The following table gives maximum shift of a host atom and defect formation energy for each of 8 point defects in crystals that contain aluminium, as calculated at the SevenNet-l3i5 level in SevenNet.

```
crystal,crystal structure,defect,max. shift of a host atom (Å),defect formation energy (eV)
Al2S3,R-3c,"S interstitial, cell of 31 atoms",1.01,2.43
AlGaIn2N4,Pm,"Ga interstitial, cell of 33 atoms",0.90,3.96
LiAl,R-3m,"Al vacancy, +2% biaxial strain in the (111) plane, cell of 31 atoms",0.62,0.40
AlGaO3,C2/m,"Ga vacancy, cell of 29 atoms",0.45,9.44
Al3Ga2Sb4As,R3m,"Al vacancy (site 1 of 3), cell of 29 atoms",0.29,1.33
CaAl2,cubic Laves,"Ca-on-Al antisite, cell of 24 atoms",0.11,2.19
Ga3AlN4,P3m1,"Al-on-Ga antisite (site 3 of 3), cell of 32 atoms",0.06,-1.90
TiAlCo2,P4/mmm,"Al-on-Ti antisite, cell of 32 atoms",0.04,-0.62
```

Of all entries, the Al-on-Ga antisite in Ga3AlN4 shows the lowest defect formation energy, -1.90 eV, and the Ga vacancy in AlGaO3 the highest, 9.44 eV. The defect formation energy and the maximum shift of a host atom tend to rise together: a higher defect formation energy usually comes with a larger maximum shift of a host atom. An exception is found in the Ga vacancy in AlGaO3 and the S interstitial in Al2S3. The defect formation energy is 9.44 eV for the Ga vacancy in AlGaO3 and 2.43 eV for the S interstitial in Al2S3, so the Ga vacancy in AlGaO3 has the higher defect formation energy, while its maximum shift of a host atom, 0.45 Å, is smaller than that of the S interstitial in Al2S3, 1.01 Å.

Defect energies here refer to neutral defects and to exchange of atoms with the pure elements.